Below are 11 crystals that contain oxygen with their elastic constant C13, Young's modulus and elastic constant C11. Every value comes from a SevenNet-0 calculation in SevenNet 0.13.0.

```
crystal,structure,C13 (GPa),Young's modulus (GPa),C11 (GPa)
MnNiO3,R-3,101,162,234.06
BaNaNb2O6,P4/mmm,92,215,276.10
Hf3WO8,P-4m2,62,136,323.12
LaAgO2,R-3m,59,62,129.00
Ca3MgO4,P4/mmm,63,173,200.10
ScTiAl2O6,R3,116,211,326.51
Bi2SeO2,I4/mmm,43,66,135.41
Zr2CO,R-3m,141,214,321.94
Ca3SeO2,P-3m1,36,95,113.41
Zn2Al3InO8,R-3m,100,198,281.68
KBa4Sb3O,I4/mcm,15,24,30.80
```

In general, the elastic constant C13 is higher where the elastic constant C11 is higher, though not in every case. The tendency does not hold for Hf3WO8 and MnNiO3. The elastic constant C11 of Hf3WO8 is higher (323.12 GPa against 234.06 GPa), but its elastic constant C13 is lower (62 GPa against 101 GPa). ScTiAl2O6 has the highest elastic constant C11 in the table, 326.51 GPa, and KBa4Sb3O has the lowest, at 30.80 GPa.